# Crystals that contain thallium: formation energy, density and volume per atom

The formation energy, density and volume per atom below are computed values. We got them with PBEsol in VASP, for 11 crystals that contain thallium. Don't count the mean atomic mass as a result. It comes from the formula alone.

| crystal | mean atomic mass (u) | formation energy (eV/atom) | density (g/cm³) | volume per atom (Å³) |
|---|---|---|---|---|
| BaMg2Tl (Heusler) | 97.58 | -0.150 | 5.837 | 27.76 |
| TlH3 (ReO3 type) | 51.85 | 0.505 | 5.843 | 14.73 |
| CsRbTlBiCl6 (F-43m) | 84.44 | -1.431 | 3.904 | 35.92 |
| Ga3Tl5 (C2/m) | 153.88 | 0.124 | 10.275 | 24.87 |
| TlAsI4 (Cmmm) | 131.15 | -0.453 | 5.373 | 40.53 |
| Tl2BiSbS4 (C2/m) | 108.47 | -0.382 | 7.072 | 25.47 |
| GaTlTeSe (Pm) | 120.17 | -0.419 | 7.252 | 27.52 |
| Mg2Tl3As3 (P4mm) | 110.81 | -0.029 | 7.985 | 23.05 |
| Rb2TlBiCl6 (Fm-3m) | 79.70 | -1.399 | 3.700 | 35.77 |
| AlGa3TlN5 (R3m) | 51.06 | -0.421 | 6.929 | 12.24 |
| Y2ScTl9 (P-3m1) | 171.85 | -0.259 | 11.366 | 25.11 |

For the volume per atom, the two ends are TlAsI4 at 40.53 Å³ and AlGa3TlN5 at 12.24 Å³. The formation energy and the volume per atom mostly pull in opposite directions. The crystals with the higher formation energy tend to have the smaller volume per atom.

But look at BaMg2Tl and AlGa3TlN5. BaMg2Tl has the higher formation energy, -0.150 eV/atom against -0.421 eV/atom. Yet its volume per atom is larger: 27.76 Å³ against 12.24 Å³. The formation energy of GaTlTeSe is -0.419 eV/atom. For AlGa3TlN5 it's -0.421 eV/atom. Almost the same. But the volume per atom is 27.52 Å³ for one and 12.24 Å³ for the other. Average the volume per atom over the 3 crystals that contain bismuth. You get 32.39 Å³. Over the rest, 24.48 Å³.